Overview of mean nearest-neighbour distance and density in crystals of space group I4/mcm

For 7 crystals of space group I4/mcm, the mean nearest-neighbour distance and density were calculated with PBEsol using GPAW 26.7.0, and the results are given below. The mean atomic mass requires no calculation beyond the formula itself.

```
crystal  mean atomic mass (u)  mean nearest-neighbour distance (Å)  density (g/cm³)
Ta2Si                     130                               2.5892           13.607
Ta5Si3                    124                               2.5540           13.103
La5Si3                     97                               2.9738            6.062
CoGe2                      68                               2.4835            8.323
RbAgF3                     50                               2.3151            5.070
CsHF2                      43                               1.6273            3.974
TiV4Si3                    42                               2.4469            5.319
```

Most crystals with a higher density also show a larger mean nearest-neighbour distance, although the pattern is not strict. Ta5Si3 has a higher density than La5Si3 (13.103 g/cm³ against 6.062 g/cm³), yet its mean nearest-neighbour distance is smaller: 2.5540 Å against 2.9738 Å. The mean nearest-neighbour distance ranges from 1.6273 Å for CsHF2 to 2.9738 Å for La5Si3.